## Distance to the site's neighbours, change in volume per atom and maximum gap near the Fermi level computed for point defects in crystals that contain selenium

The table below lists the distance to the site's neighbours, change in volume per atom and maximum gap near the Fermi level of 12 point defects in crystals that contain selenium, calculated with PBEsol in the unnamed code.

```
crystal	crystal structure	defect	mean distance to neighbours (Å)	change in volume (%)	max. gap near the Fermi level (eV)
MgPb5Se4S2	C2/m	In-doped, cell of 48 atoms	2.995	-0.5	0.406
Mg2SeS	P-4m2	As-doped, cell of 32 atoms	2.587	0.3	1.822
BaAl2Se2S2	Cccm	As-doped, cell of 28 atoms	2.449	0.5	2.189
Al2CuAsSe2	I-4m2	Sb-doped, cell of 30 atoms	2.562	1.7	0.471
ZnSe	wurtzite	Ag-doped, cell of 36 atoms	2.550	0.6	1.101
MgCd2Se3	Cmc2_1	In-doped, cell of 24 atoms	2.689	2.2	0.789
PbSe	rock salt	12.5% Hf	2.701	-0.9	0.593
Na2LiCuSe2	P-6m2	As-doped, cell of 54 atoms	2.337	0.4	0.302
Zn5Se2S3	R3m	I-doped, cell of 30 atoms	2.782	4.7	1.253
CdSe	wurtzite	Ge-doped, cell of 36 atoms	2.681	0.5	0.422
Bi2SeO2	I4/mmm	Li-doped, cell of 25 atoms	2.050	-0.5	0.862
BaScCuSe3	Cmcm	25% Pb	2.798	5.1	0.551
```

The distance to the site's neighbours and the change in volume per atom show no clear relation in this table. Averaged over the 3 crystals that contain magnesium, the distance to the site's neighbours is 2.757 Å, compared with 2.546 Å for the remaining crystals. At one end of the distance to the site's neighbours range stands In-doped MgPb5Se4S2 with 2.995 Å. At the other end stands Li-doped Bi2SeO2 with 2.050 Å.